**Calculated electron affinity, ionisation energy and minimum direct gap of films with (001) faces**

Calculated values of the electron affinity, ionisation energy and minimum direct gap are reported here for 8 films with (001) faces. All calculations used PBE as implemented in CP2K 2026.2. The crystal structures had been relaxed beforehand with LDA.

```json
[
  {"crystal": "RuP4(001)", "crystal structure": "P-1", "film": "11.6 Å", "electron affinity (eV)": 4.8, "ionisation energy (eV)": 5.0, "minimum direct gap (eV)": 0.324},
  {"crystal": "TiO2(001)", "crystal structure": "I4_1/amd", "film": "7.1 Å", "electron affinity (eV)": 4.5, "ionisation energy (eV)": 6.1, "minimum direct gap (eV)": 1.985},
  {"crystal": "AgTcO4(001)", "crystal structure": "I4_1/a", "film": "5.5 Å", "electron affinity (eV)": 5.6, "ionisation energy (eV)": 6.8, "minimum direct gap (eV)": 1.299},
  {"crystal": "AlGaInN3(001)", "crystal structure": "P2_1", "film": "9.8 Å", "electron affinity (eV)": 4.3, "ionisation energy (eV)": 6.0, "minimum direct gap (eV)": 1.732},
  {"crystal": "PdAs2(001)", "crystal structure": "Pa-3", "film": "6.0 Å", "electron affinity (eV)": 4.5, "ionisation energy (eV)": 4.7, "minimum direct gap (eV)": 0.315},
  {"crystal": "SiO2(001)", "crystal structure": "P4_12_12", "film": "8.6 Å", "electron affinity (eV)": 4.1, "ionisation energy (eV)": 7.9, "minimum direct gap (eV)": 3.833},
  {"crystal": "Na4Br2O(001)", "crystal structure": "I4/mmm", "film": "14.5 Å", "electron affinity (eV)": 2.0, "ionisation energy (eV)": 4.2, "minimum direct gap (eV)": 2.196},
  {"crystal": "MgTi2O5(001)", "crystal structure": "Cmcm", "film": "4.9 Å", "electron affinity (eV)": 3.2, "ionisation energy (eV)": 5.9, "minimum direct gap (eV)": 3.097}
]
```

Electron affinity and minimum direct gap broadly run against each other in this set, with a larger electron affinity usually matched by a smaller minimum direct gap. AgTcO4(001) and PdAs2(001) run against this tendency. The electron affinity of AgTcO4(001) is larger (5.6 eV against 4.5 eV), yet its minimum direct gap is larger (1.299 eV against 0.315 eV). The 5 crystals that contain oxygen have a mean minimum direct gap of 2.482 eV, compared with 0.790 eV for the rest.